All 12 films that contain magnesium in the table were run through VASP with r2SCAN to obtain their electron affinity, ionisation energy and minimum direct gap. For the structures, a prior PBEsol relaxation was used.

```
crystal              crystal structure                     film  electron affinity (eV)  ionisation energy (eV)  minimum direct gap (eV)
MgGeAs2(110)                     I-42d                    6.3 Å                   4.716                   5.328                    0.611
KMgBi(100)                           –    7 Å, K at the surface                   3.007                   3.726                    0.723
MgSnS2(001)                          –  10 Å, Sn at the surface                   3.578                   4.513                    0.936
MgSiAs2(110)                     I-42d                    8.4 Å                   4.327                   5.415                    1.104
MgS2(11-20)                       R-3m                    9.8 Å                   3.728                   5.184                    1.622
MgSnO2(010)                     P2_1/m                    3.5 Å                   2.737                   4.900                    2.163
MgCdTe2(110)                     I-42d                   11.4 Å                   3.392                   5.826                    2.433
Mg5Zn5Te4Se6(11-20)                  –  10 Å, Te at the surface                   3.203                   6.015                    2.812
MgCdS2(11-20)                        –    8 Å, S at the surface                   3.632                   6.568                    2.936
MgTe(11-20)                   wurtzite                   11.4 Å                   2.857                   6.178                    3.321
MgGeO3(100)                       C2/m                    6.2 Å                   4.049                   8.284                    4.314
MgF2(001)                       rutile                    7.6 Å                   1.353                   8.213                    6.880
```

On the whole, ionisation energy and minimum direct gap rise together. Where the ionisation energy is higher, the minimum direct gap is mostly larger too. An exception is MgGeAs2(110) against MgSnS2(001). Its ionisation energy is higher (5.328 eV against 4.513 eV), yet its minimum direct gap is smaller (0.611 eV against 0.936 eV).

A pair worth recording: MgGeO3(100) and MgF2(001), nearly matched in ionisation energy (8.284 eV, 8.213 eV) but clearly apart in minimum direct gap (4.314 eV, 6.880 eV). Of all entries, MgGeO3(100) comes out with the highest ionisation energy (8.284 eV) and KMgBi(100) with the lowest ionisation energy (3.726 eV).